Density of states near the Fermi level and maximum atomic spin moment of crystals that contain nickel from calculation

For 7 crystals that contain nickel, the table reports density of states near the Fermi level and maximum atomic spin moment. All entries come from LDA calculations run in Quantum ESPRESSO.

<table>
<tr><th>crystal</th><th>DOS within 0.2 eV of the Fermi level (states/eV per atom)</th><th>max. spin moment of an atom (μB)</th></tr>
<tr><td>CdNiO2 (P3m1)</td><td>0.6</td><td>1.38</td></tr>
<tr><td>CoNi2Pd3 (C2/m)</td><td>1.3</td><td>1.97</td></tr>
<tr><td>Fe3CoNiPd (Amm2)</td><td>0.9</td><td>2.65</td></tr>
<tr><td>Fe3CoNiPd (P4mm)</td><td>1.0</td><td>2.74</td></tr>
<tr><td>NiO (rock salt)</td><td>0.9</td><td>0.00</td></tr>
<tr><td>Fe2CoNiB4 (Pm)</td><td>0.5</td><td>0.54</td></tr>
<tr><td>MnNi2Sb (Heusler)</td><td>0.5</td><td>3.27</td></tr>
</table>

Values of maximum atomic spin moment range from 0.00 μB for NiO up to 3.27 μB for MnNi2Sb. Comparing maximum atomic spin moment with density of states near the Fermi level across the entries reveals no clear pattern. Splitting the table, the 3 crystals that contain palladium average 2.45 μB in maximum atomic spin moment, while the others average 1.30 μB.